VASP calculations with PBE gave the formation energy, net spin moment per atom and degree of spin polarisation near the Fermi level of the 7 crystals that contain oxygen set out in the table.

| crystal | structure | formation energy (eV/atom) | net moment per atom (μB) | degree of spin polarisation (%) |
|---|---|---|---|---|
| SrFe2SnO6 | P4/mmm | -1.5233 | 0.679 | 1.93 |
| Cr2GaAuO4 | C2/m | -1.4162 | 0.725 | 26.36 |
| LuCrFeO4 | R3m | -2.1993 | 1.074 | 54.57 |
| Zn3CuO4 | Amm2 | -1.1451 | 0.121 | 65.66 |
| MgRuO3 | R-3 | -1.6223 | 0.400 | 94.24 |
| Sc2RuBiO6 | R3 | -2.1509 | 0.100 | 98.51 |
| ZrFePb2O6 | Fm-3m | -1.7827 | 0.200 | 99.99 |

Degree of spin polarisation near the Fermi level runs from 1.93 % for SrFe2SnO6 up to 99.99 % for ZrFePb2O6. By and large, the net spin moment per atom falls as the degree of spin polarisation near the Fermi level rises. Crystals whose degree of spin polarisation near the Fermi level is higher tend to have a net spin moment per atom that is smaller. It does not hold for LuCrFeO4 against SrFe2SnO6: degree of spin polarisation near the Fermi level 54.57 % against 1.93 %, but net spin moment per atom 1.074 μB against 0.679 μB, so the net spin moment per atom of LuCrFeO4 is larger.